The following table gives the lattice parameter a, formation energy and density of states near the Fermi level of 14 crystals of space group P3m1 that contain selenium. The values are results of PBE+D3(BJ) calculations carried out in VASP.

```
crystal       a (Å)  formation energy (eV/atom)  DOS within 0.2 eV of the Fermi level (states/eV per atom)
HfSnTeSe3    3.8165                     −0.7204                                                      0.129
GaCuSb2Se5   3.8961                     −0.2635                                                      0.205
ZrTi2Se5S    3.5567                     −1.2333                                                      0.238
AuBiSe2      4.3328                      0.0345                                                      0.255
HfPt2Te5Se   3.9712                     −0.5883                                                      0.292
NaLiNbSe2    3.4873                     −0.7000                                                      0.403
Hf2VTe3Se3   3.6941                     −0.8445                                                      0.435
GaIn2Se4     4.0775                     −0.4374                                                      0.447
Pd2SnTe4Se2  4.0149                     −0.2525                                                      0.463
GaCuTeSe     4.0768                     −0.0461                                                      0.535
TaMoTe2Se2   3.4582                     −0.4872                                                      0.540
ScTaTe2Se2   3.5651                     −0.7706                                                      0.653
VBiSe4       3.6833                     −0.2808                                                      0.777
ScNbSe2S2    3.4470                     −1.0800                                                      0.930
```

On the whole, the formation energy is higher where the lattice parameter a is larger. A departure from this is found for Hf2VTe3Se3 and TaMoTe2Se2. Although the lattice parameter a of Hf2VTe3Se3 is larger (3.6941 Å versus 3.4582 Å), its formation energy is lower (−0.8445 eV/atom versus −0.4872 eV/atom). The largest lattice parameter a belongs to AuBiSe2 (4.3328 Å) and the smallest to ScNbSe2S2 (3.4470 Å).